The table below lists the volume per atom and minimum direct gap of 12 crystals of space group I-42d, calculated with PBE in Quantum ESPRESSO.

```
crystal  volume per atom (Å³)  minimum direct gap (eV)
HfSe2                   35.61                      2.3
MnCdTe2                 33.55                      1.4
ZnCdTe2                 32.74                      0.8
GeSe2                   29.58                      1.7
GaCuTe2                 28.30                      0.2
SiSe2                   27.45                      2.5
MnCdSe2                 27.09                      1.2
GaAgSe2                 25.76                      0.2
MnCdS2                  23.34                      1.5
CdGeP2                  23.11                      0.6
Si2PbN4                 12.04                      1.0
BeSiN2                   8.48                      3.6
```

Sorting the entries by volume per atom did not bring any order into the minimum direct gap. Replacing one element by the next one down its group did not change the minimum direct gap in one direction (MnCdS2 1.5 eV, MnCdSe2 1.2 eV, MnCdTe2 1.4 eV).